**Results for crystals of three elements: elastic constant C13 and shear modulus**

Calculations with MACE-MPA-0 in MACE gave the elastic constant C13 and shear modulus listed here for 17 crystals of three elements.

| crystal | structure | C13 (GPa) | shear modulus (GPa) |
|---|---|---|---|
| Ti2VC3 | I4/mmm | 125 | 199 |
| TiCrC2 | R-3m | 182 | 168 |
| YScN2 | P4/nmm | 92 | 136 |
| AlCo2W | P4/mmm | 203 | 124 |
| Zr5NbN6 | P-3m1 | 198 | 116 |
| Ta3W3N4 | P4mm | 195 | 97 |
| Mg4CdO5 | R-3m | 76 | 88 |
| CoCu2Mo | P4mm | 131 | 50 |
| MgZnO2 | P-6m2 | 100 | 47 |
| LaGeB12 | P4/mmm | 100 | 47 |
| Ga5P4N | R3m | 48 | 39 |
| YCuO2 | R-3m | 88 | 38 |
| Al3SbAs2 | I-4m2 | 56 | 30 |
| CdPbS2 | P4/mmm | 31 | 25 |
| AlIn5Pd3 | P3m1 | 54 | 21 |
| Cd4HgS5 | R3m | 35 | 14 |
| Cs3CuO | P6_3/mmc | 5 | 6 |

For elastic constant C13, the extremes were AlCo2W at 203 GPa and Cs3CuO at 5 GPa. Where the shear modulus was higher, the elastic constant C13 was usually higher too. Ti2VC3 and Zr5NbN6 went against this. Ti2VC3 had the higher shear modulus, 199 GPa against 116 GPa, but its elastic constant C13, 125 GPa, was lower than the 198 GPa of Zr5NbN6. Averaged over the 3 crystals that contain cadmium, the elastic constant C13 was 47 GPa, compared with 113 GPa for the others.